**Calculated effective hole mass and band gap of crystals that contain lead**

Calculations with PBEsol in VASP 6.6.1 have now been completed for 11 crystals that contain lead, and the table presents the resulting effective hole mass and band gap. The geometries were not relaxed in the present calculations. They had been relaxed earlier with PBE. It is generally the case that PBEsol gives band gaps smaller than those measured.

| crystal | hole mass (mₑ) | band gap (eV) |
|---|---|---|
| HfAl2PbO6 (R32) | 1.314 | 2.304 |
| Cs2GePbI6 (P4/m) | 0.155 | 0.980 |
| MgZn5Pb2Te8 (P3m1) | 0.511 | 0.823 |
| Zr2Pb3O7 (I4/mmm) | 0.551 | 2.007 |
| ZrSn2PbO6 (P4/mmm) | 0.458 | 1.330 |
| TiSiPb2O6 (P4/mmm) | 0.418 | 1.483 |
| SnPb2S4 (Ama2) | 0.918 | 1.620 |
| SnPb4SeS4 (I4mm) | 0.271 | 0.332 |
| HfAl2PbO6 (Imm2) | 1.226 | 2.930 |
| La2SnPbO6 (R-3) | 1.978 | 2.492 |
| CdSnPb4Te6 (P-3m1) | 0.181 | 0.514 |

The values of band gap are bounded by those of HfAl2PbO6 (Imm2) and SnPb4SeS4, at 2.930 eV and 0.332 eV respectively. Crystals with a larger effective hole mass tend to have a larger band gap as well, although the relation is not strict.

MgZn5Pb2Te8 and TiSiPb2O6 form an exception: the larger effective hole mass belongs to MgZn5Pb2Te8 (0.511 mₑ, compared with 0.418 mₑ), whereas its band gap (0.823 eV) is smaller than that of TiSiPb2O6 (1.483 eV). For the 6 entries that contain oxygen, the mean band gap amounts to 2.091 eV, as against 0.854 eV for the remainder.